For 6 crystals of space group R3m that contain sulfur, the minimum direct gaps were calculated with PBE0 using the unnamed plane-wave code. The results are given in the table. All crystal structures were relaxed beforehand with PBEsol. The mean atomic mass in the table is determined by the composition alone and is not an output of the calculations.

<table>
<tr><th>crystal</th><th>mean atomic mass (u)</th><th>minimum direct gap (eV)</th></tr>
<tr><td>ZnS</td><td>48.7</td><td>4.183</td></tr>
<tr><td>ScAgS2</td><td>54.2</td><td>3.736</td></tr>
<tr><td>ZnCdSeS</td><td>72.2</td><td>2.452</td></tr>
<tr><td>AgSbS2</td><td>73.4</td><td>2.186</td></tr>
<tr><td>Zn5Te3S2</td><td>77.4</td><td>1.956</td></tr>
<tr><td>Pb5Te2Se2S</td><td>148.1</td><td>1.401</td></tr>
</table>

Among the listed crystals, the minimum direct gap is largest for ZnS (4.183 eV) and smallest for Pb5Te2Se2S (1.401 eV). The ordering by mean atomic mass and the ordering by minimum direct gap are exact reverses of each other for all crystals in the table.